Crystals of space group I4/mmm: calculated density and mean nearest-neighbour distance

We calculated the density and mean nearest-neighbour distance of 16 crystals of space group I4/mmm with PET-MAD-S 1.6, using UPET, and the results are collected in the following table. Only the mean atomic mass is taken directly from the formula rather than from the calculations.

| crystal | density (g/cm³) | mean nearest-neighbour distance (Å) | mean atomic mass (u) |
|---|---|---|---|
| LuNi2Si2 | 8.131 | 2.4109 | 70 |
| K2PdH4 | 2.421 | 1.9898 | 27 |
| Si | 2.185 | 2.3447 | 28 |
| Ta2VC3 | 11.813 | 2.1375 | 75 |
| Ba2TiO4 | 6.010 | 2.2060 | 55 |
| Au | 18.202 | 2.8816 | 197 |
| Ca2HgSn | 5.901 | 3.3174 | 100 |
| NbH | 7.721 | 2.0094 | 47 |
| BaSe2 | 4.921 | 2.7305 | 98 |
| K2Na3Cl5 | 2.074 | 2.8114 | 32 |
| Ag3Au | 12.300 | 2.9172 | 130 |
| Ta2Nb2Al10CuAg | 6.502 | 2.7090 | 62 |
| Zn2CdBr4F2 | 4.524 | 2.3278 | 67 |
| Mg2ZnN2 | 3.977 | 1.9512 | 28 |
| AgBi2 | 10.745 | 3.1464 | 175 |
| AuSn2 | 10.242 | 2.9766 | 145 |

- The mean atomic mass tends to be higher where the mean nearest-neighbour distance is larger, although the trend is not strict.
- An exception is K2Na3Cl5: its mean nearest-neighbour distance (2.8114 Å) is larger than that of Ta2VC3 (2.1375 Å), yet its mean atomic mass (32 u) is lower than that of Ta2VC3 (75 u).
- The trend is also broken by Ca2HgSn relative to Au: despite a larger mean nearest-neighbour distance (3.3174 Å versus 2.8816 Å), Ca2HgSn shows a mean atomic mass of 100 u, which is lower than the 197 u of Au.